For 19 point defects in crystals that contain oxygen, distance to the site's neighbours and change in volume per atom were calculated with PBE+D3(BJ) in VASP and are tabulated below.

| crystal | crystal structure | defect | mean distance to neighbours (Å) | change in volume (%) |
|---|---|---|---|---|
| YIO | P4/nmm | Te-doped, cell of 24 atoms | 3.80 | -0.1 |
| SrH4O3 | Pmc2_1 | Ba-doped, cell of 32 atoms | 3.02 | 3.7 |
| CdH2O2 | P-3m1 | Tl-doped, cell of 45 atoms | 2.44 | 1.9 |
| Bi2BrClO2 | Imma | Cd-doped, cell of 24 atoms | 2.40 | -0.5 |
| BiIO | P4/nmm | Cd-doped, cell of 24 atoms | 2.39 | 0.4 |
| SnO | Pmn2_1 | 6.25% F, −0.5% biaxial strain in the (010) plane | 2.38 | -0.8 |
| PtO2 | CdI2 type | Cl-doped, cell of 27 atoms | 2.36 | 6.5 |
| InBrO | Pmmn | Cd-doped, cell of 24 atoms | 2.32 | 0.3 |
| CdSn5O6 | Pm | 8.33% N | 2.19 | -0.8 |
| Sn3PbO4 | P4mm | 8.33% Ga | 2.19 | -2.6 |
| ZrO2 | CdI2 type | 16.7% N | 2.18 | 0.1 |
| LiHO | P4/nmm | Pd-doped, −1% biaxial strain in the (001) plane, cell of 24 atoms | 2.18 | -4.3 |
| WMoO4 | P-6m2 | Sc-doped, cell of 24 atoms | 2.11 | 1.5 |
| Al3NO3 | R-3m | C-doped, cell of 28 atoms | 1.96 | 1.4 |
| LiInO2 | P4/nmm | 25% Mg, +1.5% biaxial strain in the (001) plane | 1.92 | 2.0 |
| MgZnO2 | Pmma | 12.5% Al, +2% biaxial strain in the (100) plane | 1.90 | -0.1 |
| CrO3 | Ama2 | 16.7% N | 1.62 | -1.6 |
| CuH2SO5 | P-1 | 5% N | 1.58 | -0.2 |
| LiO8 | C2/m | N-doped, cell of 36 atoms | 1.15 | 1.5 |

The distance to the site's neighbours is largest for Te-doped YIO, at 3.80 Å, and smallest for N-doped LiO8, at 1.15 Å. Here the distance to the site's neighbours does not follow the change in volume per atom in any evident way. Crystals that contain lithium (3 in total) average 1.75 Å in distance to the site's neighbours, the others 2.30 Å.